The following table gives 18 crystals of space group Pmn2_1 that contain phosphorus together with their density, mean nearest-neighbour distance and band gap, as obtained from r2SCAN calculations run in VASP. The column with the mean atomic mass follows from the formula alone, not from the calculations.

```
crystal     density (g/cm³)  mean atomic mass (u)  mean nearest-neighbour distance (Å)  band gap (eV)
InPd2P                  8.8                  89.7                               2.5068          0.000
Ag3PSe4                 5.7                  83.8                               2.3732          0.832
In3AsP2                 5.0                  80.2                               2.5694          0.608
CdSnP2                  4.7                  73.3                               2.4916          0.000
RuAsP                   7.3                  69.0                               2.3453          0.492
In2PN                   5.7                  68.7                               2.2669          0.000
Cu3PSe4                 5.5                  67.2                               2.3149          0.360
AlInAsP                 4.3                  61.9                               2.4299          1.763
GaInP2                  4.5                  61.6                               2.4022          1.459
Ga2AsP                  4.8                  61.3                               2.3800          1.565
Ag3PS4                  4.7                  60.4                               2.2285          1.592
InBAsP                  5.1                  57.9                               2.1313          0.492
AlInP2                  3.7                  50.9                               2.4063          1.855
Cs3KP2O6F2              3.8                  45.3                               1.9419          5.383
GaAlP2                  3.2                  39.7                               2.3635          1.889
GaBPN                   4.4                  31.4                               1.7720          1.212
AlBP2                   2.6                  24.9                               2.0748          0.855
Al2PN                   2.8                  24.7                               2.0159          0.687
```

Crystals with a higher density tend to have a smaller band gap, although the trend is not strict. One exception is worth pointing out: Ag3PSe4 has a higher density than CdSnP2 (5.7 g/cm³ against 4.7 g/cm³), but its band gap is larger, 0.832 eV compared with 0.000 eV. Another exception is found with Ag3PS4 and Al2PN. Ag3PS4 has the higher density of the two (4.7 g/cm³ against 2.8 g/cm³), yet its band gap is larger than that of Al2PN (1.592 eV against 0.687 eV).